Calculated net spin moments per atom of crystals of space group Amm2

For 18 crystals of space group Amm2, the net spin moments per atom were determined by calculation. The method was SCAN and the code was VASP. Structural relaxation was carried out beforehand at the PBEsol level. Values of the mean atomic mass are derived from the formula rather than from the calculations.

\begin{tabular}{lrr}
\hline
crystal & net moment per atom (μB) & mean atomic mass (u) \\
\hline
CrFe2B3 & 0.8 & 32.69 \\
SrCaRu2O6 & 0.4 & 42.58 \\
Al3CoNi4Si2 & 0.1 & 43.08 \\
ReSnO5 & 0.0 & 54.99 \\
Fe6CoNi & 2.4 & 56.59 \\
Ba2Sr2RhIrO8 & 0.1 & 62.36 \\
Fe6CoPd & 2.4 & 62.55 \\
VNi2Pd3Si3 & 0.3 & 63.54 \\
Co7Rh & 1.6 & 64.43 \\
Co5Pd & 1.6 & 66.85 \\
Fe5Co2NiPd2 & 2.0 & 66.86 \\
VPb2SbO6 & 0.2 & 68.31 \\
Zr2VRu3Si3 & 0.2 & 68.98 \\
MnFeNi9Pt & 1.1 & 69.51 \\
Fe6CoPt & 2.4 & 73.64 \\
Fe5Co2Pd2Pt & 2.0 & 80.50 \\
Eu2Rh4Si3As & 1.4 & 87.47 \\
Hf2VRu3Si3 & 0.2 & 88.38 \\
\hline
\end{tabular}

For VNi2Pd3Si3 and Co7Rh, the mean atomic mass differs only slightly (63.54 u versus 64.43 u), while the net spin moment per atom differs clearly (0.3 μB versus 1.6 μB). The data provide no clear evidence of a correlation between the mean atomic mass and the net spin moment per atom. The mean net spin moment per atom is 1.8 μB for the 8 crystals that contain cobalt and 0.5 μB for all others.